### Effective electron mass, band gap and mean nearest-neighbour distance in crystals that contain scandium, computed values

Here you find calculated effective electron mass, band gap and mean nearest-neighbour distance for 14 crystals that contain scandium. The method is r2SCAN, and the program is VASP. Note the difference: the mean atomic mass is not computed. It is fixed by the formula.

| crystal | structure | electron mass (mₑ) | mean atomic mass (u) | band gap (eV) | mean nearest-neighbour distance (Å) |
|---|---|---|---|---|---|
| Sc2AlGa4InAs8 | Pm | 0.091 | 69 | 0.84 | 2.489 |
| Sc3In2N5 | R3m | 0.253 | 43 | 1.38 | 2.121 |
| ScInN2 | Pmn2_1 | 0.346 | 47 | 1.87 | 2.117 |
| YSc2AlInN5 | Imm2 | 0.352 | 39 | 1.20 | 2.203 |
| ScN | P6_3/mmc | 0.400 | 29 | 0.81 | 2.150 |
| ScGaO3 | Cm | 0.468 | 33 | 3.41 | 1.946 |
| Y2ScAlO6 | P4/mmm | 0.516 | 35 | 2.91 | 2.032 |
| ScInCu2O4 | P2/m | 0.640 | 44 | 1.66 | 1.912 |
| YScAlInN4 | Pmm2 | 0.691 | 41 | 1.71 | 2.205 |
| Sc2AsPO8 | I-4m2 | 0.891 | 27 | 4.89 | 1.705 |
| ScB3N4 | Cm | 1.119 | 17 | 1.06 | 1.550 |
| ScAlB2N4 | P3m1 | 1.255 | 19 | 2.27 | 1.669 |
| ScAl3O6 | R3 | 2.579 | 22 | 5.73 | 1.883 |
| Sc2TaNbO8 | P1 | 3.446 | 41 | 3.49 | 1.944 |

- Compare the effective electron mass and mean nearest-neighbour distance columns. Mostly, where the effective electron mass is larger, the mean nearest-neighbour distance is smaller.
- Not all crystals follow it. YScAlInN4 has a larger effective electron mass than ScInN2, 0.691 mₑ versus 0.346 mₑ. Its mean nearest-neighbour distance, however, is larger: 2.205 Å versus 2.117 Å.
- 6 crystals in the table contain indium. Their mean effective electron mass is 0.395 mₑ. For the others, the mean is 1.334 mₑ.